### Calculated distance to the site's neighbours and change in volume per atom for point defects in crystals that contain cadmium

Here are the distance to the site's neighbours and change in volume per atom I got for 10 point defects in crystals that contain cadmium. All values were calculated in VASP with PBE.

| crystal | crystal structure | defect | mean distance to neighbours (Å) | change in volume (%) |
|---|---|---|---|---|
| HgCdTe2 | P3m1 | 11.1% Al | 2.6911 | −0.2 |
| Cd5Te2Se2S | R3m | 25% Sb | 2.8580 | −0.5 |
| Cd3Hg2Te5 | I-4m2 | 20% As | 2.6759 | −4.6 |
| MgZn3CdSe5 | R3m | 20% N | 2.3916 | −6.6 |
| ZnCdSnO4 | Pmc2_1 | 6.25% N | 2.1495 | 1.9 |
| Zn3CdSe2S2 | P3m1 | 16.7% Al | 2.3932 | 1.6 |
| Zn2Cd2TeS3 | P3m1 | Cl-doped, cell of 32 atoms | 2.7463 | −1.1 |
| Cd4SeS3 | P3m1 | 25% In | 2.6500 | 4.6 |
| Zn2CdO3 | P3m1 | 16.7% N | 2.0174 | −0.5 |
| MgZn2Cd2O5 | R3m | Ga-doped, cell of 30 atoms | 1.8963 | −1.6 |

Across these crystals, knowing the change in volume per atom told little about the distance to the site's neighbours. Of all the crystals in the table, Cd5Te2Se2S with 25% Sb came out with the largest distance to the site's neighbours, 2.8580 Å, while Ga-doped MgZn2Cd2O5 came out with the smallest distance to the site's neighbours, 1.8963 Å. For the 3 crystals that contain oxygen, the distance to the site's neighbours averaged 2.0211 Å, compared with 2.6294 Å for the remaining ones.